Table of volume per atom and formation energy: crystals that contain gallium

Below are volume per atom and formation energy for 8 crystals that contain gallium. The values come from PET-MAD-S 1.6 calculations run in UPET 0.3.1. No calculation went into the mean atomic mass. It is taken from the formula.

| crystal | structure | volume per atom (Å³) | formation energy (eV/atom) | mean atomic mass (u) |
|---|---|---|---|---|
| Al2Ga3Sb5 | Imm2 | 29.175 | −0.243 | 87 |
| GaIn3SbP3 | R3m | 26.366 | −0.301 | 79 |
| Ga3SbP2 | P3m1 | 22.921 | −0.354 | 65 |
| Al2GaAsP2 | Imm2 | 21.232 | −0.626 | 43 |
| SrGaCu2 | R-3m | 20.691 | −0.291 | 71 |
| Ga3Pt2 | P-3m1 | 16.394 | −0.653 | 120 |
| Sc3Al2GaN6 | Amm2 | 11.832 | −1.560 | 29 |
| GaB4P2N3 | R3m | 9.390 | −0.400 | 22 |

The formation energy ranges from −1.560 eV/atom for Sc3Al2GaN6 to −0.243 eV/atom for Al2Ga3Sb5. The table shows a tendency: a larger volume per atom goes mostly with a higher formation energy.

Ga3SbP2 and SrGaCu2 go against this. Ga3SbP2 has the larger volume per atom (22.921 Å³ against 20.691 Å³), yet its formation energy is lower: −0.354 eV/atom against −0.291 eV/atom. Split the table into the 3 crystals that contain aluminium and the rest. The mean formation energy is −0.810 eV/atom in the first group and −0.400 eV/atom in the second.